# Calculated formation energy, density and mean nearest-neighbour distance across crystals that contain iron

The values of formation energy, density and mean nearest-neighbour distance in the table come from MACE-MPA-0 calculations in MACE 0.3.16 on 12 crystals that contain iron. The column for mean atomic mass follows directly from each formula and involves no calculation of the crystal.

```
crystal             formation energy (eV/atom)  density (g/cm³)  mean atomic mass (u)  mean nearest-neighbour distance (Å)
Fe2Co2Au3Pt (P4mm)                      0.0523           14.234                126.94                                2.591
FeCoNi3Pt3 (P-4m2)                     −0.1242           13.896                109.51                                2.610
Fe2CoNi2Pt3 (Pmmm)                     −0.1752           13.707                109.16                                2.609
Nb2MnFe (P4/mmm)                       −0.1056            8.542                 74.15                                2.652
Fe3CoNi2Sn6 (Cmmm)                     −0.0862            8.307                 88.01                                2.631
Mn2Fe3Ni5 (P2/m)                       −0.0402            8.188                 57.09                                2.523
GaFe3 (Cu3Au type)                     −0.0926            8.033                 59.31                                2.588
V3Ga2Fe3C2 (P-4m2)                     −0.1987            6.968                 48.38                                2.074
FeSi (NiAs type)                       −0.3718            6.321                 41.97                                2.319
FeGe (zinc blende)                      0.7239            5.324                 64.24                                2.352
FeCo3S8 (R-3)                          −0.3865            5.043                 40.76                                2.199
ScFeBC (P4mm)                          −0.2828            4.754                 30.91                                1.833
```

Nb2MnFe shows the largest mean nearest-neighbour distance in the table (2.652 Å), while ScFeBC shows the smallest (1.833 Å). Where the mean nearest-neighbour distance is larger, the mean atomic mass is usually higher too. One exception involves Nb2MnFe and Fe2Co2Au3Pt. The mean nearest-neighbour distance of Nb2MnFe is larger (2.652 Å against 2.591 Å), but its mean atomic mass is lower (74.15 u against 126.94 u). Despite a similar mean nearest-neighbour distance, 2.609 Å for Fe2CoNi2Pt3 and 2.588 Å for GaFe3, the two differ clearly in the mean atomic mass: 109.16 u against 59.31 u.